Crystals that contain oxygen: band gap and formation energy

PBE calculations in GPAW 26.7.0 supplied the band gap and formation energy of the 9 crystals that contain oxygen in the following table. The mean atomic mass is not a calculated result. It follows directly from the chemical formula.

| crystal | structure | mean atomic mass (u) | band gap (eV) | formation energy (eV/atom) |
|---|---|---|---|---|
| NaCoO2 | P-3m1 | 28.5 | 0.95 | -1.245 |
| Ni3O2F4 | Pmn2_1 | 31.6 | 0.00 | -1.264 |
| Cr2CuO4 | I4_1/amd | 33.1 | 0.00 | -1.594 |
| ZrCrO2 | P-6 | 43.8 | 0.00 | -1.807 |
| Mg2NbGeO6 | R3 | 31.0 | 0.00 | -2.299 |
| NbWO5 | Pmmm | 51.0 | 0.00 | -2.357 |
| HfSi2SnO8 | P2_1 | 40.1 | 3.35 | -2.475 |
| PbZrO3 | R3m | 69.3 | 3.09 | -2.489 |
| BaTi2PbO6 | Pmm2 | 53.6 | 2.16 | -2.678 |

No crystal in the table exceeds NaCoO2 in formation energy (-1.245 eV/atom), and none falls below BaTi2PbO6 (-2.678 eV/atom). The mean atomic mass and the formation energy broadly run against each other: crystals whose mean atomic mass is higher mostly have a lower formation energy.

An exception is Cr2CuO4: its mean atomic mass is higher than that of Mg2NbGeO6 (33.1 u against 31.0 u), yet its formation energy is higher (-1.594 eV/atom against -2.299 eV/atom). For Ni3O2F4 and Mg2NbGeO6 the mean atomic mass is nearly equal (31.6 u, 31.0 u), while the formation energy differs markedly (-1.264 eV/atom, -2.299 eV/atom). Band gaps calculated with PBE are usually smaller than measured ones.